Here you find 13 crystals of the NiAs type, each with its c-axis phonon-limited resistivity at 300 K, lattice parameter a, c-axis Drude plasma energy and bulk modulus. These numbers come from PBEsol calculations run in the unnamed code.

| crystal | c-axis phonon-limited resistivity at 300 K (μΩ cm) | a (Å) | c-axis Drude plasma energy (eV) | bulk modulus (GPa) |
|---|---|---|---|---|
| LaI | 60.3 | 3.9122 | 2.14 | 51.8 |
| ScTe | 35.9 | 4.0423 | 3.74 | 70.4 |
| ZrTe | 27.6 | 3.6889 | 2.76 | 105.4 |
| ScSe | 27.5 | 3.7208 | 4.21 | 90.8 |
| ScS | 21.4 | 3.5461 | 4.59 | 108.8 |
| RhTe | 20.6 | 4.0080 | 6.54 | 144.8 |
| NiSe | 19.0 | 3.6506 | 6.31 | 138.4 |
| NbC | 19.0 | 3.0939 | 7.38 | 315.8 |
| PdTe | 16.9 | 4.1579 | 6.85 | 115.9 |
| HfN | 7.1 | 3.1276 | 7.77 | 279.6 |
| AlRh | 6.6 | 2.8443 | 7.84 | 189.7 |
| ZnCu | 3.3 | 2.6260 | 9.33 | 133.9 |
| AlRu | 3.0 | 2.8547 | 10.35 | 207.2 |

- Crystals with a higher c-axis Drude plasma energy mostly have a higher bulk modulus as well.
- An exception: ZnCu has a c-axis Drude plasma energy of 9.33 eV and NbC one of 7.38 eV, so the c-axis Drude plasma energy of ZnCu is higher. Even so, the bulk modulus of ZnCu (133.9 GPa) is lower than that of NbC (315.8 GPa).
- A further case that runs against the tendency: PdTe has a higher c-axis Drude plasma energy than NiSe (6.85 eV and 6.31 eV), and still its bulk modulus is lower, at 115.9 GPa compared with 138.4 GPa for NiSe.
- The bulk modulus is highest for NbC (315.8 GPa) and lowest for LaI (51.8 GPa).